Crystals that contain aluminium: volumes per atom

For 12 crystals that contain aluminium, the table gives volumes per atom. The values come from TPSS calculations run in VASP. The mean atomic mass is not a calculated result. It follows from the formula.

```
crystal       structure  mean atomic mass (u)  volume per atom (Å³)
GaAlSb2           P-4m2                 85.06                29.660
AlIn3B2N6          P31m                 39.76                11.371
Sc3AlO6              R3                 25.78                10.953
AlGa3P2N2          P3m1                 40.76                15.559
AlAg          CsCl type                 67.43                16.521
YAlO3            I4/mcm                 32.78                10.133
AlIn3        Cu3Au type                 92.86                23.814
Al6Co2RhRu3          Cm                 57.16                12.747
AlPN2             P-4m2                 21.49                10.788
Al2NiRu          P4/mmm                 53.43                12.614
AlRu          CsCl type                 64.03                13.382
Ba2AlOsSe6        Fm-3m                 96.57                25.316
```

Crystals with a larger volume per atom mostly have a higher mean atomic mass as well. AlGa3P2N2 and Al6Co2RhRu3 go against this: AlGa3P2N2 has the larger volume per atom of the two (15.559 Å³ against 12.747 Å³), yet its mean atomic mass is lower, 40.76 u against 57.16 u. Of all entries, GaAlSb2 has the largest volume per atom (29.660 Å³) and YAlO3 the smallest (10.133 Å³).